Results for crystals that contain europium: volume per atom and net spin moment per atom

The volume per atom and net spin moment per atom of 13 crystals that contain europium were computed at the PBE+U level with VASP 6.6.1. The table below gives the results.

| crystal | structure | volume per atom (Å³) | net moment per atom (μB) |
|---|---|---|---|
| Eu6Ir2N6O | R-3 | 17.8 | 2.7 |
| Eu2Ta2O7 | Cmcm | 14.4 | 1.3 |
| Eu2Ag7Rh3 | P2/m | 20.5 | 1.2 |
| Eu2SnO4 | P4_2/ncm | 15.4 | 2.0 |
| Eu2InTl2 | Pbam | 33.4 | 0.0 |
| EuMg2Pd9 | R-3m | 18.0 | 0.6 |
| EuAl9Ni3 | R32 | 16.6 | 0.5 |
| EuAl4Fe4Pt4 | I4/mmm | 15.8 | 0.2 |
| Eu3Al2Ge4O14 | P321 | 13.2 | 0.9 |
| CsEuBr3 | Pnma | 42.1 | 1.4 |
| Eu2In8Ni | P4/mmm | 25.2 | 0.0 |
| LaEuB12 | P4/mmm | 10.3 | 0.5 |
| EuMn6Sn6 | P6/mmm | 18.2 | 0.5 |

No clear relation between the net spin moment per atom and the volume per atom appeared in this table. Averaged over the 4 crystals that contain oxygen, the net spin moment per atom was 1.7 μB, against 0.5 μB for the rest.